Computed volume per atom, density and basal-plane lattice thermal conductivity at 300 K of selected crystals of space group P6_3mc

The volume per atom, density and basal-plane lattice thermal conductivity at 300 K given here for 8 crystals of space group P6_3mc are calculated values (PET-OMat-S, UPET). The column of mean atomic masses follows from the formulas and requires no calculation of the crystals.

| crystal | volume per atom (Å³) | density (g/cm³) | mean atomic mass (u) | basal-plane lattice thermal conductivity at 300 K (W/(m K)) |
|---|---|---|---|---|
| CdZnS2 | 23.1 | 4.35 | 60 | 9 |
| LiMgSb | 24.6 | 3.44 | 51 | 3 |
| ZnS | 20.2 | 4.00 | 49 | 28 |
| LiBeSb | 17.0 | 4.48 | 46 | 10 |
| ZnBeS2 | 17.3 | 3.32 | 35 | 25 |
| GaAl3N4 | 10.9 | 3.93 | 26 | 96 |
| Al3BN4 | 9.4 | 3.27 | 18 | 71 |
| AlB3N4 | 7.1 | 3.38 | 14 | 41 |

- For most pairs of crystals in the table, the one with the higher basal-plane lattice thermal conductivity at 300 K has the lower mean atomic mass.
- GaAl3N4 and AlB3N4 do not follow this trend. GaAl3N4 has the higher basal-plane lattice thermal conductivity at 300 K (96 W/(m K) against 41 W/(m K)), but its mean atomic mass is higher (26 u against 14 u).
- With 96 W/(m K), the basal-plane lattice thermal conductivity at 300 K of GaAl3N4 is the highest in the set. With 3 W/(m K), that of LiMgSb is the lowest.